### Density and volume per atom in a set of crystals that contain germanium

This table covers density and volume per atom for 14 crystals that contain germanium. The numbers come from calculations. They were run in the unnamed code with PBEsol. The mean atomic mass is known from the formula alone. The calculations do not produce it.

```
crystal            structure  density (g/cm³)  volume per atom (Å³)  mean atomic mass (u)
Ta2SiGe                 Pmmm             12.1                15.920                 115.7
Ni6Ir2Si3Ge               Pm             10.6                11.650                  74.5
ZrPtGe          half-Heusler             10.3                19.228                 119.6
Ru2SiGe                 P2_1              9.3                13.493                  75.7
Pd2Ru3Si3Ge2            Cmmm              9.3                13.378                  74.6
TiNiGe                 P-62m              7.4                13.486                  59.7
LaCdGe                P6_3mc              7.3                24.673                 108.0
HfSi3Ge2Sn2O16          Pmm2              6.3                 9.905                  37.6
TiGeTeO2                I4mm              6.1                15.294                  56.0
Si3GeO8                 Pmmm              4.8                 8.243                  23.7
Si3Ge6Sn                  Cm              4.6                22.894                  63.9
Ca2GeO4               I4/mmm              4.4                11.614                  31.0
Mg2SiGeP4                I-4              2.7                21.315                  34.2
TiGeO4                 F-43m              2.3                22.626                  30.7
```

The top value of the density belongs to Ta2SiGe: 12.1 g/cm³. The bottom value belongs to TiGeO4: 2.3 g/cm³. The mean atomic mass tends to follow the density. Crystals whose density is higher mostly have a mean atomic mass that is higher. Ni6Ir2Si3Ge and LaCdGe break this trend. Ni6Ir2Si3Ge has the higher density of the two, 10.6 g/cm³ against 7.3 g/cm³. Yet its mean atomic mass is lower: 74.5 u against 108.0 u. LaCdGe has the heavier atoms. Yet it is the less dense of the two. The reason is volume. Each atom of LaCdGe takes up 24.673 Å³, against 11.650 Å³ for Ni6Ir2Si3Ge. Density is mean atomic mass over volume per atom. The extra volume more than makes up for the extra mass. The density of TiNiGe is 7.4 g/cm³. The density of LaCdGe is 7.3 g/cm³, nearly the same. The mean atomic mass is 59.7 u for TiNiGe and 108.0 u for LaCdGe. Group the crystals by whether they contain oxygen. The 5 that do average 4.8 g/cm³ in density. The others average 8.2 g/cm³.